## Mean nearest-neighbour distance, effective electron mass and effective hole mass of crystals of space group I-4 that contain sulfur

For 10 crystals of space group I-4 that contain sulfur, the mean nearest-neighbour distance, effective electron mass and effective hole mass given here were computed with r2SCAN+D3(BJ), using the unnamed code.

<table>
<tr><th>crystal</th><th>mean nearest-neighbour distance (Å)</th><th>electron mass (mₑ)</th><th>hole mass (mₑ)</th></tr>
<tr><td>NbSbS4</td><td>2.3365</td><td>0.831</td><td>0.519</td></tr>
<tr><td>NbAsS4</td><td>2.3063</td><td>0.734</td><td>0.449</td></tr>
<tr><td>LiIn2AgS4</td><td>2.4472</td><td>0.228</td><td>0.558</td></tr>
<tr><td>NbInS4</td><td>2.3153</td><td>0.565</td><td>0.989</td></tr>
<tr><td>BaCaW2S8</td><td>2.3393</td><td>1.028</td><td>1.506</td></tr>
<tr><td>CaMgAlAgS4</td><td>2.3732</td><td>0.278</td><td>1.837</td></tr>
<tr><td>ScNbS4</td><td>2.3062</td><td>1.467</td><td>2.345</td></tr>
<tr><td>CuAu2PS4</td><td>2.2067</td><td>0.147</td><td>0.698</td></tr>
<tr><td>GaAg2BS4</td><td>2.1290</td><td>0.220</td><td>0.833</td></tr>
<tr><td>ScAlCuAgS4</td><td>2.3178</td><td>1.598</td><td>1.457</td></tr>
</table>

The mean nearest-neighbour distance ranges from 2.1290 Å for GaAg2BS4 to 2.4472 Å for LiIn2AgS4. Plotted against each other, the effective electron mass and the mean nearest-neighbour distance of these crystals scatter without a clear trend. It should be kept in mind that calculations like these cannot tell whether all of the crystals are realisable, and some have never been made.